Transverse speed of sound and electron–phonon coupling constant for a set of crystals of two elements

For this part of the work we calculated the transverse speed of sound and electron–phonon coupling constant of 12 crystals of two elements, using PBEsol as implemented in the unnamed code, and the results are collected in the table below.

| crystal | structure | transverse speed of sound (km/s) | electron–phonon coupling λ |
|---|---|---|---|
| Cu3Sn | P6_3/mmc | 2.246 | 0.288 |
| Ta3Nb2 | I4/mmm | 2.039 | 1.051 |
| V7Rh | Im-3m | 2.511 | 0.718 |
| CuRh3 | P-6m2 | 2.991 | 0.397 |
| CuIr | Pmmn | 2.407 | 0.383 |
| AlMo3 | Immm | 3.474 | 0.562 |
| HfN | NiAs type | 3.567 | 0.356 |
| V7Cu | Im-3m | 2.848 | 0.768 |
| NbGe2 | P6_222 | 3.765 | 0.699 |
| Ag3Au | Cu3Au type | 1.659 | 0.137 |
| Nb3Mo | Cmcm | 2.115 | 0.825 |
| LaAl2 | cubic Laves | 3.142 | 0.639 |

The transverse speed of sound ranges from 1.659 km/s for Ag3Au up to 3.765 km/s for NbGe2. Knowing the transverse speed of sound of a crystal in this table tells us little about its electron–phonon coupling constant.